Crystals that contain oxygen, computed maximum atomic spin moments

The table lists maximum atomic spin moments for 20 crystals that contain oxygen, calculated with r2SCAN in VASP 6.6.1. Before this step, each structure was relaxed with LDA. The mean atomic mass column comes from the chemical formula, not from the calculations.

```
crystal             mean atomic mass (u)  max. spin moment of an atom (μB)
TiVO4 (I-4m2)                         27                             1.020
TiVO4 (P2_1/c)                        27                             0.985
Ca2TiMnO6 (P4/mmm)                    28                             2.668
MnGeO4 (Cmmm)                         32                             2.763
CoNiO2 (Pmmm)                         37                             2.537
TiV2WO8 (Cmmm)                        38                             1.495
SrZrFe2O6 (P4/mmm)                    39                             2.402
MnSnO4 (Cmmm)                         40                             2.832
HfTiFe2O6 (R3)                        43                             1.996
GdGa3O6 (R3)                          46                             6.751
VIrRu2O8 (Pm)                         48                             0.887
SrFe2PbO6 (P4/mmm)                    50                             3.148
BaVCdO4 (I4mm)                        52                             0.981
Hf2TiNbO8 (Cmm2)                      52                             0.481
TiMn2AuO4 (Pmmm)                      52                             4.412
VMn2AuO4 (Pmmm)                       53                             4.472
Ba2TaFeO6 (P4/mmm)                    61                             3.939
TiCrPb2O6 (P4/mmm)                    61                             2.009
Ba2TaRuO6 (P4/mmm)                    65                             0.848
Gd2O3 (P-3m1)                         72                             6.749
```

Within these crystals, mean atomic mass says little about maximum atomic spin moment. The largest maximum atomic spin moment in the table belongs to GdGa3O6 (6.751 μB), the smallest to Hf2TiNbO8 (0.481 μB).